Calculated band gap and ionisation energy of films with (110) faces

This table collects calculated band gap and ionisation energy for 11 films with (110) faces, obtained with LDA as implemented in GPAW 26.7.0. Before these calculations, all structures had been relaxed with HSE06.

| crystal | crystal structure | film | band gap (eV) | ionisation energy (eV) |
|---|---|---|---|---|
| Cs4TlCl5(110) | I4 | 7.6 Å | 3.825 | 5.3 |
| Sr2SnO4(110) | Cmce | 13.0 Å | 2.371 | 5.6 |
| Cu2SiS3(110) | Cmc2_1 | 16.3 Å | 1.448 | 5.5 |
| In2GeTe(110) | I-42d | 4.5 Å | 1.236 | 5.1 |
| SiN2(110) | Pa-3 | 9.4 Å | 0.754 | 5.9 |
| AlWO4(110) | C2/m | 14.5 Å | 0.722 | 5.7 |
| Pb3TeSe2(110) | P2/m | 7.6 Å | 0.695 | 4.9 |
| Ga2GeTe(110) | I-42d | 12.6 Å | 0.497 | 4.8 |
| CdSn4Se5(110) | I4/m | 13.2 Å | 0.402 | 4.5 |
| MgVO3(110) | Cmcm | 18.6 Å | 0.271 | 4.1 |
| Ba3ZnN2O(110) | P4/mmm | 14.4 Å | 0.233 | 2.7 |

Crystals with a higher ionisation energy mostly have a larger band gap as well. For SiN2(110) and Cs4TlCl5(110), the tendency is reversed. Although SiN2(110) has the higher ionisation energy (5.9 eV against 5.3 eV), its band gap of 0.754 eV is smaller than that of Cs4TlCl5(110), 3.825 eV. At 5.9 eV, the ionisation energy of SiN2(110) is the highest in the table, while Ba3ZnN2O(110) has the lowest, 2.7 eV. For Sr2SnO4(110) and AlWO4(110), the ionisation energy is nearly identical (5.6 eV, 5.7 eV), while the band gap is 2.371 eV and 0.722 eV respectively.